## Crystals that contain gallium: formation energy, density and mean nearest-neighbour distance

For 11 crystals that contain gallium, the table gives the formation energy, density and mean nearest-neighbour distance that UPET yields at the PET-OMat-S level. Unlike the other columns, the mean atomic mass depends only on the formula.

| crystal | formation energy (eV/atom) | mean atomic mass (u) | density (g/cm³) | mean nearest-neighbour distance (Å) |
|---|---|---|---|---|
| GaSi (I-4m2) | 0.26 | 49 | 4.71 | 2.63 |
| GaFe3Bi (R-3m) | 0.14 | 89 | 9.51 | 2.58 |
| Ga2InBi2P (I-4m2) | 0.01 | 117 | 6.29 | 2.66 |
| Mn3Ga (Fm-3m) | -0.07 | 59 | 8.08 | 2.50 |
| TaNbGa6 (Cmme) | -0.23 | 87 | 8.94 | 2.70 |
| AlGaIn2AsP3 (P1) | -0.34 | 62 | 4.23 | 2.45 |
| AlGaIn2Se4 (I222) | -0.35 | 80 | 5.04 | 2.70 |
| AlGa2Co3 (I4/mmm) | -0.38 | 57 | 8.03 | 2.48 |
| GaCuSiSe4 (Ama2) | -0.41 | 68 | 4.69 | 2.34 |
| Sc2AlGa3N6 (P3m1) | -0.84 | 34 | 5.59 | 2.15 |
| Y2ScGaN4 (C2/m) | -1.29 | 44 | 5.59 | 2.24 |

A larger mean nearest-neighbour distance tends to go with a higher mean atomic mass in this set. One exception involves GaSi and GaCuSiSe4. The mean nearest-neighbour distance of GaSi is larger (2.63 Å against 2.34 Å), but its mean atomic mass is lower (49 u against 68 u).